## Calculated band gap and effective electron mass of crystals that contain aluminium

The table below lists the band gap and effective electron mass of 7 crystals that contain aluminium, all calculated with optB88-vdW in CP2K.

| crystal | band gap (eV) | electron mass (mₑ) |
|---|---|---|
| CsAlTeSe (Fmmm) | 2.104 | 0.42 |
| AlPS4 (I-4) | 2.051 | 0.78 |
| Al3AsP2 (P3m1) | 1.526 | 0.33 |
| Al6GaAs6P (R3m) | 1.324 | 0.11 |
| Al5GaInAs6P (Cm) | 1.079 | 0.09 |
| Al6BiSb5 (P-4m2) | 0.988 | 0.06 |
| GaAlSb2 (P-4m2) | 0.298 | 0.02 |

Crystals with a larger band gap mostly show a larger effective electron mass too, although not every pair need follow this. One departure concerns CsAlTeSe and AlPS4. With 2.104 eV, CsAlTeSe has a larger band gap than AlPS4 with 2.051 eV, but its effective electron mass is smaller: 0.42 mₑ compared with 0.78 mₑ.